Calculated values of the band gap, surface energy and mean nearest-neighbour distance are reported here for 8 films with (100) faces that contain oxygen. All calculations used WC as implemented in SIESTA 5.4.2.

| crystal | crystal structure | film | band gap (eV) | surface energy (J/m²) | mean nearest-neighbour distance (Å) |
|---|---|---|---|---|---|
| TiWO4(100) | I-4m2 | 3.9 Å | 0.0 | 1.0 | 1.857 |
| WO2(100) | rutile | 10.0 Å | 0.0 | 1.9 | 1.934 |
| GeSnO4(100) | Cmmm | 9.7 Å | 0.3 | 1.2 | 1.933 |
| Y2Si3N4O3(100) | P-42_1m | 7.6 Å | 1.4 | 2.7 | 1.738 |
| La4Y2O9(100) | C2/m | 13.5 Å | 1.9 | 1.6 | 2.281 |
| TiO2(100) | rutile | 13.9 Å | 2.1 | 0.9 | 1.874 |
| HfTiO4(100) | I-4m2 | 7.8 Å | 3.0 | 0.8 | 1.901 |
| LaVO4(100) | I4_1/amd | 7.5 Å | 3.1 | 0.5 | 1.827 |

Crystals with a larger band gap tend to have a lower surface energy. The tendency does not hold for Y2Si3N4O3(100) compared with TiWO4(100). Although the band gap of Y2Si3N4O3(100) is larger, 1.4 eV as opposed to 0.0 eV, its surface energy of 2.7 J/m² is higher than the 1.0 J/m² of TiWO4(100).